## Table of crystals of two elements with shear modulus and density

13 crystals of two elements, each with its shear modulus and density. The numbers come from my PBE calculations in Quantum ESPRESSO.

```
crystal,structure,shear modulus (GPa),density (g/cm³)
SiO2,Fd-3m,53.8,1.927
AlN,wurtzite,121.8,3.189
Cs2S,antifluorite,5.7,3.576
SiGe,R-3m,55.2,3.807
SiGe3,P-4m2,51.1,4.472
ZnO,wurtzite,40.6,5.481
ZrH2,I4/mmm,29.7,5.615
BSb,zinc blende,84.8,6.010
GeSn,NiAs type,15.2,6.306
ZrHf,R-3m,38.7,9.784
IrSn2,fluorite,33.5,10.704
Pd3Sn,Cu3Au type,57.9,11.007
Ta3Au,Fm-3m,55.3,17.120
```

In this table the shear modulus does not follow the density in any clear way. Mean density: 3.402 g/cm³ for the 3 crystals that contain silicon, 7.879 g/cm³ for the rest.